### Results for crystals that contain oxygen: band gaps

We calculated the band gaps of 12 crystals that contain oxygen with mBJ in VASP. The table reports the results. The crystal structures had been relaxed beforehand with a different method, PBEsol. No calculation enters the mean atomic mass. It is derived from the formula of each crystal.

```
crystal	mean atomic mass (u)	band gap (eV)
SnPb2O6 (C2/m)	69.9	0.87
HfSiO4 (I4_1/amd)	45.1	7.13
P2O5 (Fdd2)	20.3	7.09
Ca5Se4O (I4/mmm)	53.2	2.63
Zr4Zn3SnO12 (Im-3)	43.6	3.87
CdTiO3 (R-3c)	41.7	3.15
HfTiO4 (I-4m2)	48.4	3.22
SrZrAl2O6 (R32)	32.9	4.28
Sc3AlO6 (Cm)	25.8	4.95
ScPb2BiO6 (P4/mmm)	76.4	0.53
MgZnO2 (Pmmm)	30.4	3.96
LiAl5O8 (Pmna)	19.3	6.91
```

The mean atomic mass and the band gap broadly run in opposite directions. HfSiO4 and MgZnO2 form an exception. The mean atomic mass of HfSiO4 (45.1 u) is higher than that of MgZnO2 (30.4 u). Even so, the band gap of HfSiO4 (7.13 eV) is larger than that of MgZnO2 (3.96 eV).